# A survey of change in volume per atom, distance to the site's neighbours and maximum atomic spin moment in antimony-doped crystals

The following table gathers calculated values of the change in volume per atom, distance to the site's neighbours and maximum atomic spin moment for 9 antimony-doped crystals. All of them come from PBE calculations carried out in GPAW 26.7.0.

```
crystal    crystal structure                      defect  change in volume (%)  mean distance to neighbours (Å)  max. spin moment of an atom (μB)
CaCeZr2O7               Imma  Sb-doped, cell of 44 atoms                   0.3                             1.99                             0.258
K2Te            antifluorite  Sb-doped, cell of 24 atoms                   0.9                             3.61                             0.253
Sr2SeS                P4/mmm  Sb-doped, cell of 32 atoms                   1.7                             3.20                             0.233
MnSe                    R-3m  Sb-doped, cell of 28 atoms                   2.1                             2.85                             4.064
TiMnO3                   R-3  Sb-doped, cell of 40 atoms                   2.2                             2.14                             4.232
CdSnF6                   R-3  Sb-doped, cell of 32 atoms                   2.2                             2.04                             0.239
ZnS                   P6_3mc  Sb-doped, cell of 32 atoms                   3.2                             2.70                             0.220
KAgGeF6                F-43m  Sb-doped, cell of 36 atoms                   3.9                             2.05                             0.200
ZnSiO3                   R32  Sb-doped, cell of 40 atoms                   4.0                             2.12                             0.199
```

Crystals with a larger change in volume per atom mostly show a smaller maximum atomic spin moment, even if a few do not follow this pattern. A counterexample is provided by Sb-doped TiMnO3 and Sb-doped K2Te. With a change in volume per atom of 2.2 %, Sb-doped TiMnO3 lies above Sb-doped K2Te at 0.9 %, but its maximum atomic spin moment, at 4.232 μB, is larger than the 0.253 μB found for Sb-doped K2Te. In this set, no crystal exceeds Sb-doped TiMnO3 in maximum atomic spin moment (4.232 μB), and none falls below Sb-doped ZnSiO3 (0.199 μB).